### Point defects in crystals that contain selenium: maximum gap near the Fermi level, distance to the site's neighbours and change in volume per atom

The table lists the maximum gap near the Fermi level, distance to the site's neighbours and change in volume per atom of 14 point defects in crystals that contain selenium, calculated with rev-vdW-DF2 in VASP 6.6.1.

```
crystal	crystal structure	defect	max. gap near the Fermi level (eV)	mean distance to neighbours (Å)	change in volume (%)
Sb2TeSe2	R-3m	Ge-doped, cell of 35 atoms	0.24	2.93	-1.880
Sb2Te2Se	R3m	Pb-doped, cell of 35 atoms	0.29	3.14	0.462
SnSeS	P3m1	11.1% As	0.30	2.73	-1.342
ZrHfSe4	P-3m1	6.25% Br, +1.5% biaxial strain in the (0001) plane	0.31	2.82	0.461
GeSe	Pnma	6.25% Al	0.32	2.46	-0.978
Ge3SnTeSe3	Pm	8.33% Sb	0.32	2.74	-0.011
WMoTeSe3	P3m1	16.7% Sb	0.43	2.79	-0.367
GaSe	P6_3mc	4.17% Si	0.48	2.40	-0.382
Sc2GeSb2Se7	P-3m1	14.3% I	0.53	3.41	3.792
Mo4Te5Se3	Pm	S-doped, cell of 24 atoms	0.54	2.44	-0.787
W4TeSe7	P3m1	I-doped, cell of 36 atoms	0.55	2.81	0.823
Sb2Se3	Pnma	I-doped, cell of 40 atoms	0.68	3.17	1.807
WMo3Se8	Pmm2	Nb-doped, cell of 24 atoms	0.71	2.57	0.247
Ge2SeS	Pmn2_1	12.5% Br, +2.4% biaxial strain in the (010) plane	1.11	2.95	0.279
```

The largest change in volume per atom belongs to Sc2GeSb2Se7 with 14.3% I (3.792 %) and the smallest to Ge-doped Sb2TeSe2 (-1.880 %). On the whole, the change in volume per atom is larger where the distance to the site's neighbours is larger. Ge-doped Sb2TeSe2 and Nb-doped WMo3Se8 go against this: Ge-doped Sb2TeSe2 has the larger distance to the site's neighbours (2.93 Å against 2.57 Å), yet its change in volume per atom is smaller (-1.880 % against 0.247 %). Crystals that contain antimony (4 of them) have an average change in volume per atom of 1.045 %, and the others one of -0.206 %.